Computed mean nearest-neighbour distance and ionisation energy, films with (11-20) faces

The table gives mean nearest-neighbour distance and ionisation energy for 16 films with (11-20) faces, calculated with PBE in VASP.

\begin{tabular}{lrrrr}
\hline
crystal & crystal structure & film & mean nearest-neighbour distance (Å) & ionisation energy (eV) \\
\hline
BaCO3(11-20) & R3m & 5.4 Å & 1.58 & 5.254 \\
AlBN2(11-20) & R3m & 8.6 Å & 1.60 & 5.034 \\
AlInCu2O4(11-20) & P-3m1 & 6.2 Å & 1.87 & 4.752 \\
LiNbO3(11-20) & R3c & 7.8 Å & 1.88 & 7.168 \\
HfAl2CdO6(11-20) & P-3m1 & 6.8 Å & 1.88 & 5.486 \\
CuScO2(11-20) & P6\_3/mmc & 4.9 Å & 1.89 & 4.188 \\
ScAlN2(11-20) & R3m & 6.6 Å & 1.91 & 4.287 \\
Zn2CdO3(11-20) & P3m1 & 8.4 Å & 1.98 & 5.748 \\
AlGa2P3(11-20) & P3m1 & 9.7 Å & 2.36 & 5.461 \\
Si4GePb(11-20) & P3m1 & 8.1 Å & 2.41 & 4.776 \\
CuAgBr2(11-20) & P3m1 & 8.3 Å & 2.46 & 5.291 \\
MgPbSeS(11-20) & R3m & 4.0 Å & 2.54 & 5.322 \\
AlIn2As3(11-20) & P3m1 & 8.5 Å & 2.56 & 5.073 \\
SrIn2P2(11-20) & P6\_3/mmc & 4.1 Å & 2.60 & 3.693 \\
MgZnTe2(11-20) & P3m1 & 13.4 Å & 2.69 & 5.516 \\
ZrTe(11-20) & WC type & 7.6 Å & 2.88 & 3.796 \\
\hline
\end{tabular}

The smallest mean nearest-neighbour distance is that of BaCO3(11-20), 1.58 Å. The largest is that of ZrTe(11-20), 2.88 Å. The mean nearest-neighbour distance and the ionisation energy show no obvious connection here. AlInCu2O4(11-20) and LiNbO3(11-20) have nearly the same mean nearest-neighbour distance (1.87 Å and 1.88 Å) but clearly different ionisation energy: 4.752 eV against 7.168 eV.